### Values of formation energy and effective hole mass for crystals that contain fluorine

The formation energy and effective hole mass shown here for 11 crystals that contain fluorine come from PBE calculations run in VASP 6.6.1. The mean atomic mass column comes straight from the chemical formula, not from the calculations.

```
crystal	formation energy (eV/atom)	hole mass (mₑ)	mean atomic mass (u)
K2Au2I3F3 (Fmm2)	-1.22	1.021	91.0
BaSrZn2N2F2 (P2_1/m)	-1.50	0.818	52.7
Ba4H3Cl4F (I-42m)	-2.01	1.536	59.4
Cs4RbBr2F3 (P4/mmm)	-2.19	1.484	83.4
Cd2SnF6 (Cmmm)	-2.19	3.074	50.8
TlBiF4 (P-42_1m)	-2.22	0.922	81.6
Mn3ZnF8 (P2/m)	-2.35	3.759	31.8
Cs2CaHgF6 (Fm-3m)	-2.73	1.716	62.0
MgZnF4 (I4_1/a)	-2.84	4.088	27.6
Li2TaOF5 (P3_1)	-3.07	3.284	34.0
Ca3PbF8 (Cmmm)	-3.53	4.591	40.0
```

At 4.591 mₑ, the effective hole mass of Ca3PbF8 is the largest effective hole mass here. The smallest effective hole mass is that of BaSrZn2N2F2, at 0.818 mₑ. The formation energy and the effective hole mass mostly move in opposite directions, so a higher formation energy usually means a smaller effective hole mass.

Ba4H3Cl4F and TlBiF4 go against the trend. With -2.01 eV/atom against -2.22 eV/atom, Ba4H3Cl4F has the higher formation energy, yet its effective hole mass of 1.536 mₑ is larger than the 0.922 mₑ of TlBiF4. Although the formation energy of Cd2SnF6 (-2.19 eV/atom) is close to that of TlBiF4 (-2.22 eV/atom), the effective hole mass is quite different: 3.074 mₑ for Cd2SnF6 and 0.922 mₑ for TlBiF4.